Band gap, density and volume per atom of crystals of space group P-42m

For 9 crystals of space group P-42m, the band gap, density and volume per atom were calculated with PBEsol in Quantum ESPRESSO 7.5 and are given in the table.

```
crystal	band gap (eV)	density (g/cm³)	volume per atom (Å³)
Zr2HfTiO8	3.45	6.94	10.7
Zr3HfO8	4.13	7.27	11.0
Cu8SO3	0.66	5.87	13.9
Ba3CaZr4O12	3.44	5.88	14.2
B4Sb2AsP	0.69	5.41	15.1
AlGa2BP4	1.04	3.52	17.8
Zn2CdAs2	0.00	6.02	21.7
In4As2PN	0.00	5.71	23.8
Al4Sb2AsP	0.59	3.77	25.2
```

Most crystals with a larger volume per atom show a lower density. Zn2CdAs2 and Cu8SO3 are one exception to this tendency: Zn2CdAs2 has the larger volume per atom (21.7 Å³ against 13.9 Å³), yet its density is higher (6.02 g/cm³ against 5.87 g/cm³). The tendency likewise fails for In4As2PN and AlGa2BP4. With 23.8 Å³, In4As2PN exceeds AlGa2BP4 (17.8 Å³) in volume per atom, yet the density of In4As2PN (5.71 g/cm³) is higher than that of AlGa2BP4 (3.52 g/cm³). In4As2PN and AlGa2BP4 differ in both volume per atom and mean atomic mass. In4As2PN has the larger volume per atom. Its mean atomic mass, 82 u against 38 u, is also larger. The mass difference is the larger effect, so In4As2PN is the denser crystal.